### Point defects in crystals that contain tellurium: outward shift of the neighbours, defect formation energy and maximum shift of a host atom

Set out below are the outward shift of the neighbours, defect formation energy and maximum shift of a host atom of 12 point defects in crystals that contain tellurium. Every value was calculated with the unnamed code, using PBE.

\begin{tabular}{lrrrrr}
\hline
crystal & crystal structure & defect & mean outward shift of neighbours (Å) & defect formation energy (eV) & max. shift of a host atom (Å) \\
\hline
AlGa2In3Te4S4 & Pm & Te vacancy (next to 2 Al, 1 Ga and 1 In), cell of 27 atoms & 0.26 & 0.29 & 1.44 \\
Mg2ZnCdTe4 & P1 & Mg-on-Zn antisite (site 2 of 2), cell of 32 atoms & 0.10 & -0.92 & 0.11 \\
Ge2TeSe2S & – & Te-on-S antisite, sheet, cell of 36 atoms & 0.11 & 0.50 & 0.14 \\
LaSbTe & P4/nmm & La vacancy, cell of 23 atoms & 0.00 & 5.88 & 0.11 \\
InBTeF4 & F-43m & In vacancy, cell of 27 atoms & 0.05 & 2.59 & 0.19 \\
Au2BiSbTe4 & P1 & Au vacancy (site 1 of 2), cell of 31 atoms & 0.17 & 0.32 & 0.21 \\
CrAgTe2 & R3m & Te vacancy (4-fold site), cell of 27 atoms & 0.11 & 2.33 & 0.20 \\
Fe2TeO6 & P4\_2/mnm & O vacancy (site 1 of 2), cell of 35 atoms & 0.08 & 1.73 & 0.24 \\
Pt3Te4 & R-3m & Te vacancy (site 1 of 2), cell of 27 atoms & 0.08 & 2.08 & 0.30 \\
Ba2YInTe5 & Cmc2\_1 & Ba vacancy (site 2 of 2), cell of 35 atoms & 0.05 & 5.46 & 0.12 \\
Ge3SnTe2Se2 & Pm & Ge vacancy (site 1 of 3), cell of 31 atoms & 0.22 & 0.67 & 0.23 \\
GaSb3Te2Se4 & – & Sb-on-Te antisite (site 2 of 2), sheet, cell of 20 atoms & -0.16 & 1.05 & 0.50 \\
\hline
\end{tabular}

In most cases, the crystal with the higher defect formation energy of a given pair is the one with the smaller outward shift of the neighbours. The tendency does not hold for the Ge vacancy in Ge3SnTe2Se2 and the Mg-on-Zn antisite in Mg2ZnCdTe4. Although the defect formation energy of the Ge vacancy in Ge3SnTe2Se2 is higher (0.67 eV as against -0.92 eV), its outward shift of the neighbours of 0.22 Å is larger than the 0.10 Å of the Mg-on-Zn antisite in Mg2ZnCdTe4. No crystal in the table exceeds the La vacancy in LaSbTe in defect formation energy (5.88 eV), and none falls below the Mg-on-Zn antisite in Mg2ZnCdTe4 (-0.92 eV). Each defect is treated as neutral, with its energy referred to the pure elements as the source or sink of atoms.